**Table of density, lattice parameter a and formation energy for crystals of space group I-4 that contain nitrogen**

The density, lattice parameter a and formation energy given here for 10 crystals of space group I-4 that contain nitrogen are results of PET-OMAD-S calculations carried out with UPET 0.3.1. The mean atomic mass column follows directly from the formula, not from the calculations.

```
crystal    density (g/cm³)  a (Å)  mean atomic mass (u)  formation energy (eV/atom)
GaInSb2N4              6.4   5.09                    61                       0.379
ZrSiGe2N4              4.8   4.96                    40                      −0.364
NaLiAsPN4              3.6   4.95                    24                      −0.449
KLi3H8N4               1.2   5.00                     8                      −0.529
MgGa2GeN4              5.3   4.51                    37                      −0.626
Si5SnN8                4.2   6.60                    27                      −0.883
Si5GeN8                3.9   6.49                    23                      −0.999
Ca2TiGeN4              3.9   5.38                    32                      −1.094
ZrSi5N8                3.9   6.67                    25                      −1.119
HfSi5N8                4.9   6.66                    31                      −1.145
```

A tendency is seen for the lattice parameter a to be smaller in crystals whose formation energy is higher. This does not hold for GaInSb2N4 and MgGa2GeN4. The formation energy of GaInSb2N4 is higher, 0.379 eV/atom against −0.626 eV/atom, while its lattice parameter a is larger, 5.09 Å against 4.51 Å. In addition, Si5SnN8 deviates from the tendency when compared with Ca2TiGeN4. Its formation energy is higher (−0.883 eV/atom compared with −1.094 eV/atom), whereas its lattice parameter a is larger than that of Ca2TiGeN4 (6.60 Å compared with 5.38 Å). GaInSb2N4 has the highest formation energy of the table, 0.379 eV/atom, and HfSi5N8 the lowest, −1.145 eV/atom.